Crystals of space group Cm: band gap and mean nearest-neighbour distance

The table below gives calculated band gap and mean nearest-neighbour distance for 14 crystals of space group Cm, obtained with PBE as implemented in VASP.

| crystal | band gap (eV) | mean nearest-neighbour distance (Å) |
|---|---|---|
| Sc2TiSiO7 | 4.0 | 1.790 |
| LaY2ScO6 | 3.3 | 2.199 |
| Zr2Si2SO7 | 2.8 | 1.761 |
| Rb4P3Br3 | 2.0 | 2.925 |
| Al3InP4 | 1.7 | 2.402 |
| Cd5HgS6 | 0.7 | 2.571 |
| Si9Ge | 0.6 | 2.371 |
| In4AsP3 | 0.2 | 2.589 |
| Co2Ni3Cu | 0.0 | 2.455 |
| Ga6As4PN | 0.0 | 2.293 |
| TaNb2AsP2 | 0.0 | 2.554 |
| AlGa4Sb5 | 0.0 | 2.690 |
| AlB5P2N4 | 0.0 | 1.601 |
| AlGa3Sb2As2 | 0.0 | 2.543 |

There is no discernible trend connecting band gap with mean nearest-neighbour distance in this set. Splitting the table, the 3 crystals that contain oxygen average 3.4 eV in band gap, and the remainder 0.5 eV.